Calculated formation energy, shear modulus and longitudinal speed of sound for a set of crystals of two elements

Listed below are 9 crystals of two elements together with their formation energy, shear modulus and longitudinal speed of sound. These quantities were computed with MACE-MPA-0, and the calculations were run in MACE.

```
crystal     structure  formation energy (eV/atom)  shear modulus (GPa)  longitudinal speed of sound (km/s)
Co3Ni          I4/mmm                       0.006                115.2                                 6.4
SnO2         I4_1/amd                      -1.750                 42.4                                 5.5
SiO2           P6_222                      -2.969                 35.8                                 8.9
LaSn4            Cmcm                      -0.454                 19.9                                 3.3
SrSn3      Cu3Au type                      -0.390                 18.9                                 3.1
Ga2Pt    antifluorite                      -0.604                 16.6                                 3.3
CdTe      zinc blende                      -0.492                 11.8                                 3.0
InSe             Pnnm                      -0.485                 11.5                                 2.6
Ag2O            Pn-3m                      -0.181                  3.5                                 3.1
```

Among the crystals in the table, SiO2 has the highest longitudinal speed of sound, at 8.9 km/s, and InSe has the lowest longitudinal speed of sound, at 2.6 km/s. A higher shear modulus is, for the most part, accompanied by a higher longitudinal speed of sound.

A counterexample is provided by CdTe and Ag2O. With a shear modulus of 11.8 GPa, CdTe exceeds the 3.5 GPa of Ag2O in this respect, yet its longitudinal speed of sound is lower: 3.0 km/s, as opposed to 3.1 km/s for Ag2O. Among the crystals in the table, 3 contain oxygen. Their mean longitudinal speed of sound is 5.8 km/s, compared with 3.6 km/s for the remainder.